# Band gaps of crystals that contain oxygen

Values for band gaps of 8 crystals that contain oxygen come from PBEsol calculations run in GPAW. Geometries come from an earlier relaxation with PBE. The mean atomic mass is not a computed result, it follows from the formula.

| crystal | mean atomic mass (u) | band gap (eV) |
|---|---|---|
| TiGeO3 (P4mm) | 33.7 | 1.7 |
| MgZn3O4 (P3m1) | 35.6 | 1.0 |
| KNbO3 (Amm2) | 36.0 | 2.1 |
| Ba2NbRuO6 (Fm-3m) | 56.5 | 0.0 |
| SrZr2PbO6 (P4/mmm) | 57.3 | 3.0 |
| LiBiO2 (R-3m) | 62.0 | 1.1 |
| SrHfO3 (cubic perovskite) | 62.8 | 3.6 |
| NbPb2BiO6 (P4/mmm) | 81.2 | 0.0 |

I see no consistent link between the mean atomic mass and the band gap in these data. For the 3 entries that contain niobium, the band gap averages 0.7 eV. The remaining ones average 2.1 eV. LiBiO2 and SrHfO3 have nearly the same mean atomic mass (62.0 u, 62.8 u) but clearly different band gap: 1.1 eV vs 3.6 eV.